For 9 crystals that contain gallium, the table gives band gap, bulk modulus and estimated Vickers hardness. Everything in it was computed with r2SCAN in VASP.

| crystal | structure | band gap (eV) | bulk modulus (GPa) | estimated Vickers hardness (GPa) |
|---|---|---|---|---|
| GaB2PN2 | P3m1 | 1.014 | 212.9 | 17.4 |
| GaAl3N4 | Cm | 4.130 | 208.5 | 19.2 |
| Ga4AsP3 | Pm | 1.485 | 84.0 | 8.3 |
| AlGaIn2P4 | Pm | 1.558 | 77.4 | 6.4 |
| GaBSb2 | P-4m2 | 0.000 | 72.3 | 7.5 |
| GaIn2AsP2 | I-4m2 | 0.841 | 69.6 | 5.6 |
| Ga2SbAs | P3m1 | 0.000 | 59.5 | 5.7 |
| Al3GaSb3As | R3m | 0.624 | 59.4 | 5.4 |
| Al2GaSb3 | P3m1 | 0.852 | 54.9 | 5.0 |

At the top end for bulk modulus is GaB2PN2 with 212.9 GPa. At the bottom is Al2GaSb3 with 54.9 GPa. Going up in estimated Vickers hardness, the bulk modulus mostly goes up as well: a higher estimated Vickers hardness tends to come with a higher bulk modulus. GaAl3N4 and GaB2PN2 go against it. The estimated Vickers hardness of GaAl3N4 is higher than that of GaB2PN2 (19.2 GPa and 17.4 GPa), but the bulk modulus of GaAl3N4 is lower: 208.5 GPa compared with 212.9 GPa. The mean bulk modulus is 61.5 GPa among the 4 crystals that contain antimony and 130.5 GPa among the remaining ones.